**Calculated minimum direct gaps of crystals of three elements**

Using GLLB-SC as implemented in GPAW 26.7.0, we computed the minimum direct gaps of 12 crystals of three elements. The table below summarizes these values. The crystal structures used here had been relaxed beforehand with a different method, PBEsol. The mean atomic mass listed here is fixed by the formula and is therefore not an outcome of the calculations.

```
crystal,mean atomic mass (u),minimum direct gap (eV)
AlNO4 (P2_1),17.50,9.45
CaV2O6 (C2/m),26.44,4.17
Ga3InO6 (Cm),42.00,3.88
Zr2SiN4 (Pm),38.08,3.86
Al2GaP3 (I-4m2),36.10,2.97
Hf2GeN4 (Pm),69.38,2.79
Rb2AgSb (Cmcm),100.14,2.77
Ga5AsP4 (Cm),54.74,2.62
Si2PbN4 (Pm),45.63,1.89
NaSbSe2 (R-3m),75.67,1.66
Zn2CdO3 (Cm),48.53,1.52
Al2SbAs (P3m1),62.66,1.09
```

The values of the minimum direct gap span from 1.09 eV, found for Al2SbAs, to 9.45 eV, found for AlNO4. As a rule, though not without exceptions, a larger minimum direct gap goes along with a lower mean atomic mass in this set. The trend does not hold for Rb2AgSb and Zn2CdO3. Although the minimum direct gap of Rb2AgSb, 2.77 eV, is larger than that of Zn2CdO3, 1.52 eV, its mean atomic mass is higher, at 100.14 u against 48.53 u. Of the entries, 4 crystals contain oxygen, and their mean minimum direct gap is 4.75 eV, whereas the remaining crystals average 2.46 eV.